Density, formation energy, mean nearest-neighbour distance and band gap of crystals that contain sodium

The table below lists the density, formation energy, mean nearest-neighbour distance and band gap of 6 crystals that contain sodium, all calculated with vdW-DF-cx in VASP.

| crystal | structure | density (g/cm³) | formation energy (eV/atom) | mean nearest-neighbour distance (Å) | band gap (eV) |
|---|---|---|---|---|---|
| NaN3 | C2/m | 1.8 | -0.1918 | 1.512 | 3.984 |
| Na2S3 | Cmc2_1 | 2.3 | -0.7986 | 2.427 | 1.177 |
| Na4SeS5 | Cm | 2.6 | -0.7784 | 2.481 | 1.020 |
| Na2Se2S | Cmc2_1 | 3.3 | -0.6776 | 2.553 | 0.638 |
| Na4Se5S | Cm | 3.6 | -0.6705 | 2.619 | 0.595 |
| Na2Se3 | Cmc2_1 | 3.9 | -0.6683 | 2.699 | 0.529 |

The formation energy spans a range from -0.7986 eV/atom for Na2S3 up to -0.1918 eV/atom for NaN3. The formation energy and the band gap do not appear to be related in any clear way for these crystals.